# Maximum atomic spin moment and gap between filled and empty levels of point defects in crystals that contain silicon

For 19 point defects in crystals that contain silicon, the table gives maximum atomic spin moment and gap between filled and empty levels as calculated with r2SCAN in VASP 6.6.1. These calculations use structures previously relaxed with PBE.

```
crystal    crystal structure                                                                defect  max. spin moment of an atom (μB)  gap between filled and empty levels (eV)
Si2GeN4                I-42d                                             V-doped, cell of 28 atoms                             0.985                                     0.536
SnSiO4              I4_1/amd                                          Si vacancy, cell of 35 atoms                             0.754                                     1.146
Zr2SiGeO8                I-4                                            Ta-doped, cell of 24 atoms                             0.742                                     0.831
MgSiO3                  C2/m                                            Cu-doped, cell of 30 atoms                             0.700                                     1.471
Si3GeO8                 Cmmm                                                               6.25% N                             0.610                                     1.828
Si3SnO8                 P2/m                                                               12.5% N                             0.589                                     0.419
Li2Si2O5                Ccc2                                             B-doped, cell of 36 atoms                             0.563                                     0.762
Si5GeN8                  I-4                            Si vacancy (site 1 of 2), cell of 27 atoms                             0.541                                     0.532
Si3N4                  I-43d                                          Si vacancy, cell of 27 atoms                             0.510                                     0.492
Mg4SiGeO8               P3m1                                                              12.5% Ag                             0.481                                     0.000
HfSiC2                   R3m                                          Si vacancy, cell of 27 atoms                             0.281                                     0.000
SiC                 wurtzite                                           C vacancy, cell of 35 atoms                             0.207                                     0.000
SiGe5N8                   Pm                             N vacancy (site 1 of 8), cell of 27 atoms                             0.198                                     0.398
Si2GeO6                   C2                                            Al-doped, cell of 36 atoms                             0.192                                     0.037
OsSi                   P2_13                                   Si-on-Os antisite, cell of 32 atoms                             0.183                                     0.000
Si7Ge                  P-43m                  Si vacancy (next to 1 Ge and 3 Si), cell of 31 atoms                             0.174                                     0.000
SiGeO4                   I-4  In-doped, +2.25% biaxial strain in the (001) plane, cell of 24 atoms                             0.169                                     0.111
Hf3Si3N8                  R3                            N vacancy (next to 3 Si), cell of 27 atoms                             0.085                                     0.000
Si2Sn                   P3m1                            Sn vacancy (site 2 of 2), cell of 23 atoms                             0.000                                     0.000
```

The gap between filled and empty levels mostly rises with the maximum atomic spin moment: a larger maximum atomic spin moment tends to mean a larger gap between filled and empty levels. Compare Mg4SiGeO8 with 12.5% Ag with In-doped SiGeO4: maximum atomic spin moment 0.481 μB against 0.169 μB, gap between filled and empty levels 0.000 eV against 0.111 eV. The maximum atomic spin moment of Mg4SiGeO8 with 12.5% Ag is larger, and still its gap between filled and empty levels is smaller. V-doped Si2GeN4 has the largest maximum atomic spin moment, 0.985 μB, and the Sn vacancy in Si2Sn the smallest, 0.000 μB.